The table below gives minimum direct gaps for 10 crystals with the zinc-blende structure, calculated with PBEsol using Elk. The structures used here are not relaxed with the same method. They were relaxed earlier with r2SCAN. No calculation went into the mean atomic mass. It is derived from the formula of each crystal.

| crystal | minimum direct gap (eV) | mean atomic mass (u) |
|---|---|---|
| GaAs | 0.4 | 72.3 |
| GaN | 1.7 | 41.9 |
| BeS | 5.5 | 20.5 |
| ZnTe | 1.1 | 96.5 |
| GaP | 1.7 | 50.3 |
| ZnS | 2.0 | 48.7 |
| CdSe | 0.4 | 95.7 |
| BeSe | 4.1 | 44.0 |
| CdTe | 0.6 | 120.0 |
| BN | 8.8 | 12.4 |

The mean atomic mass and the minimum direct gap mostly move in opposite directions: a higher mean atomic mass usually comes with a smaller minimum direct gap. ZnTe and GaAs are an example where the tendency fails: the mean atomic mass of ZnTe is higher (96.5 u against 72.3 u), and still its minimum direct gap, 1.1 eV, is larger than the 0.4 eV found for GaAs.